**Elemental crystals: density of states near the Fermi level and Fermi velocity**

This table gives density of states near the Fermi level and Fermi velocity for 11 elemental crystals. They were computed in SIESTA at the PBE level. All calculations use crystal structures relaxed previously with PBEsol.

```
crystal  structure  DOS within 0.2 eV of the Fermi level (states/eV per atom)  mean Fermi velocity (×10⁵ m/s)
Pd             fcc                                                       2.13                           2.866
Pd        P6_3/mmc                                                       2.12                           2.343
V              bcc                                                       1.70                           4.114
Lu             hcp                                                       1.62                           3.082
Nb             bcc                                                       1.46                           5.794
Co          I4/mmm                                                       1.23                           3.613
Co            Cmcm                                                       1.05                           3.078
Ir             fcc                                                       0.89                           8.107
W              bcc                                                       0.44                           8.331
Cu             hcp                                                       0.31                           9.932
Au             fcc                                                       0.27                          14.007
```

The highest density of states near the Fermi level in the table belongs to Pd (fcc), at 2.13 states/eV per atom, and the lowest to Au, at 0.27 states/eV per atom. Where the Fermi velocity is higher, the density of states near the Fermi level is mostly lower. V departs from this pattern relative to Co (Cmcm). Its Fermi velocity is higher, 4.114 ×10⁵ m/s against 3.078 ×10⁵ m/s, while its density of states near the Fermi level is higher, 1.70 states/eV per atom against 1.05 states/eV per atom.